VASP calculations at the LDA level supplied the minimum direct gap and formation energy of the 18 crystals that contain barium collected here. No calculation is behind the mean atomic mass. The formula of each crystal determines it.

```
crystal                mean atomic mass (u)  minimum direct gap (eV)  formation energy (eV/atom)
BaCaZr2O6 (Pm)                        45.59                      3.4                       -3.63
BaSrPb2O6 (Imm2)                      73.53                      0.4                       -2.10
BaSrZrPbO6 (Pmmm)                     61.94                      2.2                       -2.85
Ba2Br2O (Ibam)                        90.09                      3.1                       -2.79
Ba2ZrTiO6 (P4mm)                      50.97                      2.0                       -3.60
BaZrAl2O6 (R32)                       37.85                      3.1                       -3.32
BaNaZrBiO6 (F-43m)                    55.65                      1.6                       -2.55
BaCaPt3O8 (R3m)                       68.51                      0.5                       -1.64
BaSnS2 (P2_1/c)                       80.04                      1.7                       -1.40
Ba3NbGa3Si2O14 (P321)                 43.23                      3.7                       -2.99
BaCaHfTiO6 (I-4)                      49.98                      2.7                       -3.63
BaSrZrHfO6 (Pmmm)                     59.07                      3.4                       -3.73
BaAlGeH (P3m1)                        59.49                      1.2                       -0.64
BaCaZr2O6 (P4/mmm)                    45.59                      3.4                       -3.60
BaZr2SnO6 (Pmm2)                      53.45                      2.9                       -3.25
Ba3Sn2 (P4_32_12)                    129.88                      0.6                       -0.75
BaZr2PbO6 (Amm2)                      62.30                      3.7                       -3.26
BaSrHf2O6 (Imm2)                      67.79                      3.9                       -3.81
```

BaSrPb2O6 has the smallest minimum direct gap in the set, 0.4 eV, while that of BaSrHf2O6 is the largest, at 3.9 eV. A higher formation energy generally goes with a smaller minimum direct gap here, although individual crystals may not follow it. Ba3NbGa3Si2O14 and BaCaHfTiO6 do not fit the pattern. The formation energy of Ba3NbGa3Si2O14, -2.99 eV/atom, is higher than that of BaCaHfTiO6, -3.63 eV/atom, but its minimum direct gap is larger: 3.7 eV versus 2.7 eV. Splitting the table helps: the 15 entries that contain oxygen average 2.7 eV in minimum direct gap, the remaining ones 1.2 eV.